Calculated degree of spin polarisation near the Fermi level and mean nearest-neighbour distance of crystals of three elements

Using VASP with PBEsol, I obtained degree of spin polarisation near the Fermi level and mean nearest-neighbour distance for 7 crystals of three elements. These are listed in the table.

```
crystal                degree of spin polarisation (%)  mean nearest-neighbour distance (Å)
TiNbCo2 (P4/mmm)                                    17                                 2.59
GdFe2Si2 (I4/mmm)                                    2                                 2.41
CrCdSi (C2)                                         13                                 2.47
CoPb3S4 (Cmmm)                                      59                                 2.65
NdAl2Ni (Cmcm)                                      72                                 2.52
ErZnPb (half-Heusler)                               89                                 2.88
FeMoB (P-62m)                                        5                                 2.22
```

Sorting by mean nearest-neighbour distance shows a tendency: the crystals with a larger mean nearest-neighbour distance mostly have a higher degree of spin polarisation near the Fermi level. An exception is TiNbCo2: its mean nearest-neighbour distance (2.59 Å) is larger than that of NdAl2Ni (2.52 Å), yet its degree of spin polarisation near the Fermi level (17 %) is lower than that of NdAl2Ni (72 %).